## Calculated lattice parameter c, mean nearest-neighbour distance and density of crystals of space group P4_12_12 that contain oxygen

The table below lists the lattice parameter c, mean nearest-neighbour distance and density of 7 crystals of space group P4_12_12 that contain oxygen, as they were calculated with PET-OMat-S in UPET 0.3.1. The mean atomic mass was not a result of the calculations. It followed directly from the formula.

```
crystal  mean atomic mass (u)   c (Å)  mean nearest-neighbour distance (Å)  density (g/cm³)
TeO2                       53  7.6358                                 1.91             5.61
SeO2                       37  7.1809                                 1.69             3.77
GeO2                       35  7.2867                                 1.77             3.68
NaFeO2                     28  7.2827                                 2.00             3.15
SiO2                       20  7.1060                                 1.62             2.18
LiAlO2                     16  6.3034                                 1.82             2.55
CO2                        15  5.6419                                 1.38             3.12
```

Of all the crystals listed, TeO2 had the largest lattice parameter c and CO2 the smallest. Where the mean atomic mass was higher, the lattice parameter c was mostly larger too. One exception was SeO2: its mean atomic mass was higher than that of GeO2 (37 u against 35 u), yet its lattice parameter c, 7.1809 Å, was smaller than the 7.2867 Å of GeO2. The series CO2 5.6419 Å, SiO2 7.1060 Å, GeO2 7.2867 Å showed a steady rise of the lattice parameter c as one element was replaced by the next one down its group.